**Computed Fermi velocity and formation energy of crystals of two elements**

The table lists the Fermi velocity and formation energy of 12 crystals of two elements, calculated with LDA in VASP.

| crystal | mean Fermi velocity (×10⁵ m/s) | formation energy (eV/atom) |
|---|---|---|
| Ce3Sn (Cu3Au type) | 1.328 | −0.3538 |
| CoCu (Cmmm) | 2.871 | 0.2032 |
| MnCo2 (CdI2 type) | 2.956 | −0.0168 |
| FeNi (R-3m) | 2.967 | 0.0207 |
| BiSb (wurtzite) | 3.122 | 0.1794 |
| NiIr (R-3m) | 3.552 | 0.0298 |
| Cu3Ru (P4/mmm) | 4.386 | 0.1923 |
| CoP (rock salt) | 4.485 | −0.1837 |
| PdSi (rock salt) | 9.637 | −0.1540 |
| Cu2Ge (antifluorite) | 10.738 | 0.1413 |
| Ag3Sn (Fm-3m) | 11.706 | −0.0001 |
| TlPb (R-3m) | 11.740 | −0.0116 |

CoCu has the highest formation energy in the table, at 0.2032 eV/atom, and Ce3Sn the lowest, at −0.3538 eV/atom. We see no clear trend linking the Fermi velocity to the formation energy in these data. For the 3 crystals that contain copper, the formation energy averages 0.1789 eV/atom. The rest average −0.0545 eV/atom.